Calculations with PBE in VASP 6.6.1 gave the net spin moment per atom outside the frozen 4f shells and volume per atom for 6 crystals that contain silicon, which are tabulated below. Calculations with PBE generally overestimate volumes slightly, which leads to slightly low densities.

```
crystal                net moment per atom, without frozen 4f (μB)  volume per atom (Å³)
NdFe10Si2 (Immm)                                               1.6                  12.9
TbFe8NiSi2 (I4_1/amd)                                          1.3                  12.8
TbFe4Ni6Si2 (P4/nmm)                                           0.8                  12.3
HoNi6Si2Ge4 (P6/mmm)                                           0.0                  13.5
PrTmFe2Si4 (Immm)                                              0.0                  16.9
Tm3Ni6Si2 (Im-3m)                                              0.0                  14.9
```

Of the crystals listed, PrTmFe2Si4 had the largest volume per atom (16.9 Å³) and TbFe4Ni6Si2 the smallest (12.3 Å³). The volume per atom tended to fall as the net spin moment per atom outside the frozen 4f shells rose. One deviation concerned NdFe10Si2 and TbFe4Ni6Si2. Although NdFe10Si2 had the larger net spin moment per atom outside the frozen 4f shells, with 1.6 μB against 0.8 μB, its volume per atom (12.9 Å³) was larger than that of TbFe4Ni6Si2 (12.3 Å³).